This table gathers calculated values of lattice parameter c, volume per atom and density of states near the Fermi level for 13 crystals of the WC type. The calculations used AM05 and were run in VASP 6.6.1.

| crystal | c (Å) | volume per atom (Å³) | DOS within 0.2 eV of the Fermi level (states/eV per atom) |
|---|---|---|---|
| MoC | 2.80 | 10.111 | 0.207 |
| CoPd | 4.18 | 12.699 | 1.037 |
| GaN | 2.65 | 9.921 | 0.260 |
| CrN | 2.57 | 7.806 | 0.656 |
| PtRu | 4.36 | 14.099 | 1.351 |
| AlCu | 4.05 | 13.229 | 0.240 |
| MoP | 3.17 | 14.038 | 0.378 |
| SiC | 2.56 | 8.874 | 0.289 |
| TiAl | 4.62 | 16.202 | 1.216 |
| NiPd | 4.17 | 12.699 | 1.940 |
| MoN | 2.82 | 9.852 | 0.524 |
| NbN | 2.85 | 10.790 | 0.119 |
| NiCu | 4.09 | 10.761 | 0.867 |

As a general tendency, the volume per atom is larger in crystals whose lattice parameter c is larger. The trend does not hold for CoPd and MoP. Although CoPd has the larger lattice parameter c (4.18 Å versus 3.17 Å), its volume per atom of 12.699 Å³ is smaller than the 14.038 Å³ of MoP.